**Calculated outward shift of the neighbours and defect formation energy for point defects in crystals that contain lead**

I calculated the outward shift of the neighbours and defect formation energy of 10 point defects in crystals that contain lead with r2SCAN, using VASP, and the table lists the results.

\begin{tabular}{lrrrr}
\hline
crystal & crystal structure & defect & mean outward shift of neighbours (Å) & defect formation energy (eV) \\
\hline
CaPdPb & P-62m & Pd vacancy (next to 3 Ca and 6 Pb), cell of 26 atoms & -0.034 & 1.3 \\
SnPb2Se3 & P-3m1 & Pb vacancy, cell of 23 atoms & 0.175 & 1.4 \\
Pb2TeSe & Cm & Pb vacancy (site 6 of 6), cell of 23 atoms & 0.037 & 2.3 \\
PbSe & rock salt & Se vacancy, cell of 31 atoms & -0.072 & 2.6 \\
BaPbO3 & Imma & O vacancy (4-fold site), cell of 29 atoms & -0.011 & 1.9 \\
PbTe & rock salt & Te vacancy, cell of 31 atoms & -0.147 & 2.3 \\
Pb2TeS & R-3m & S-on-Te antisite, cell of 28 atoms & -0.124 & -0.2 \\
Pb3SeS2 & P-3m1 & Pb vacancy (next to 3 S and 3 Se), cell of 23 atoms & 0.128 & 2.6 \\
Si2PbC3 & P3m1 & C vacancy (site 3 of 6), cell of 35 atoms & 0.091 & -1.1 \\
Mg4PbAs2P2 & P4/mmm & Pb-on-As antisite (8-fold site), cell of 36 atoms & 0.095 & 2.4 \\
\hline
\end{tabular}

A mean defect formation energy of 2.2 eV for the 4 crystals that contain selenium stands against a mean of 1.1 eV for all others. In this table the outward shift of the neighbours and the defect formation energy show no clear relation. I treat the defects as neutral and take their energies for atoms exchanged with the pure elements.